Iron vacancies: maximum atomic spin moment and outward shift of the neighbours

Calculated maximum atomic spin moment and outward shift of the neighbours are given for 11 iron vacancies, using PBE as implemented in VASP 6.6.1.

```
crystal,crystal structure,defect,max. spin moment of an atom (μB),mean outward shift of neighbours (Å)
Fe3PO7,R3m,"Fe vacancy, cell of 32 atoms",3.942,0.351
Sc2FeBiO6,R3,"Fe vacancy, cell of 39 atoms",3.751,0.332
FeHO2,Pnma,"Fe vacancy, cell of 31 atoms",3.655,0.155
Cr2FeO4,spinel,"Fe vacancy, cell of 27 atoms",3.630,0.099
FeAl2O4,spinel,"Fe vacancy, cell of 27 atoms",3.858,0.057
FeTe2,Pnnm,"Fe vacancy, cell of 23 atoms",0.110,0.036
ZrFe2,cubic Laves,"Fe vacancy, cell of 23 atoms",1.873,-0.012
FeCo,CsCl type,"Fe vacancy, cell of 31 atoms",2.793,-0.014
FeNi3,Cu3Au type,"Fe vacancy, cell of 31 atoms",2.904,-0.019
Fe2As,P4/nmm,"Fe vacancy (9-fold site), cell of 23 atoms",2.654,-0.028
FeCo4,I4/mmm,"Fe vacancy, cell of 24 atoms",2.670,-0.060
```

The largest maximum atomic spin moment in the table belongs to the Fe vacancy in Fe3PO7 (3.942 μB), the smallest to the Fe vacancy in FeTe2 (0.110 μB). A larger maximum atomic spin moment mostly goes with a larger outward shift of the neighbours, though not in every case. An exception is the Fe vacancy in FeNi3, whose maximum atomic spin moment of 2.904 μB exceeds that of the Fe vacancy in FeTe2 (0.110 μB), yet whose outward shift of the neighbours (-0.019 Å) is smaller than that of the Fe vacancy in FeTe2 (0.036 Å). The trend is also broken by the Fe vacancy in FeAl2O4, whose maximum atomic spin moment (3.858 μB) is larger than that of the Fe vacancy in FeHO2 (3.655 μB) but whose outward shift of the neighbours (0.057 Å) is smaller than the 0.155 Å found for the Fe vacancy in FeHO2. A mean maximum atomic spin moment of 3.767 μB is found for the 5 crystals that contain oxygen. The remaining crystals average 2.167 μB.